Computed surface energy and mean nearest-neighbour distance across films with (010) faces

This brief covers 9 films with (010) faces. Their surface energy and mean nearest-neighbour distance were calculated with CHGNet 0.3.0, run in the chgnet package.

| crystal | crystal structure | film | surface energy (J/m²) | mean nearest-neighbour distance (Å) |
|---|---|---|---|---|
| TaVO5(010) | P2_1/m | 3.7 Å | 0.364 | 1.7817 |
| FeB(010) | Pnma | 7.4 Å | 1.670 | 1.9127 |
| HfO2(010) | P2_1/c | 10.3 Å | 1.837 | 2.0323 |
| Al2Fe3Si3(010) | P-1 | 11.8 Å | 0.990 | 2.2961 |
| Zr2CoP(010) | P2_1/m | 3.6 Å | 1.461 | 2.3766 |
| PdGe(010) | Pnma | 7.1 Å | 0.613 | 2.5079 |
| Ba3P4(010) | Fdd2 | 13.8 Å | 0.182 | 2.6305 |
| Mg2Zn2CdTe5(010) | Imm2 | 8.9 Å | 0.132 | 2.6857 |
| K2NaAlAs2(010) | Ibam | 15.1 Å | -0.020 | 2.8859 |

The surface energy and the mean nearest-neighbour distance broadly run in opposite directions: crystals with a higher surface energy generally have a smaller mean nearest-neighbour distance. Compare Zr2CoP(010) with TaVO5(010): the surface energy is 1.461 J/m² against 0.364 J/m², so higher for Zr2CoP(010), while the mean nearest-neighbour distance of Zr2CoP(010) is larger, 2.3766 Å against 1.7817 Å. The mean nearest-neighbour distance of K2NaAlAs2(010) is the largest in the table, at 2.8859 Å, and that of TaVO5(010) the smallest, at 1.7817 Å.